**Crystals of space group I-4m2 and their density, formation energy and volume per atom**

The table lists 11 crystals of space group I-4m2. For each crystal it gives the density, formation energy and volume per atom. All values were calculated with MACE-MPA-0 in MACE.

```
crystal    density (g/cm³)  formation energy (eV/atom)  volume per atom (Å³)
VMnC                   6.3                       -0.23                  10.4
VRuN                   8.5                       -0.31                  10.8
NbAl2Pt                9.1                       -0.59                  15.6
SrVNiAs2               5.8                       -0.70                  20.0
YGeSbS4                4.1                       -0.81                  23.7
ZrTeO                  5.9                       -1.22                  22.1
TiCu2PbO4              7.0                       -1.38                  13.2
Zn2CdO3                5.8                       -1.41                  13.8
CaZn2O3                4.3                       -1.98                  14.1
HfSi2PbO8              6.8                       -2.60                  11.6
Hf2TiSiO8              6.6                       -3.36                  11.7
```

In this table, the formation energy and the density show no clear relation. Among the crystals here, 6 contain oxygen. For these, the formation energy averages -1.99 eV/atom. For all others it averages -0.53 eV/atom. VMnC has the highest formation energy in the table, at -0.23 eV/atom. Hf2TiSiO8 has the lowest, at -3.36 eV/atom.